Crystals of space group Pm: volume per atom and Young's modulus

Using MACE at the MACE-MPA-0 level, we obtained the volume per atom and Young's modulus of 10 crystals of space group Pm, as listed below.

```
crystal        volume per atom (Å³)  Young's modulus (GPa)
AlGa2BP3N                     15.87                 100.23
NiPd3Pt2Si3                   14.01                 137.20
CoPdSiGe                      13.97                 161.76
FeCo2Pd5                      14.11                 164.73
Ni2Pd4Ge2Sn                   15.11                 108.03
ZnCd2HgTe4                    34.94                  37.16
NaLiLa2Sn4O12                 13.14                 183.19
Mn3Cu2AuSn2                   15.89                  85.45
HfSi5N8                       11.51                 200.56
Al2In2AsP3                    24.12                  87.51
```

There is a clear tendency for the volume per atom to be smaller in crystals whose Young's modulus is higher. Exceptions do occur. FeCo2Pd5 has a higher Young's modulus than NiPd3Pt2Si3 (164.73 GPa against 137.20 GPa), yet its volume per atom is larger (14.11 Å³ against 14.01 Å³). ZnCd2HgTe4 shows the largest volume per atom in the set, 34.94 Å³, and HfSi5N8 the smallest, 11.51 Å³.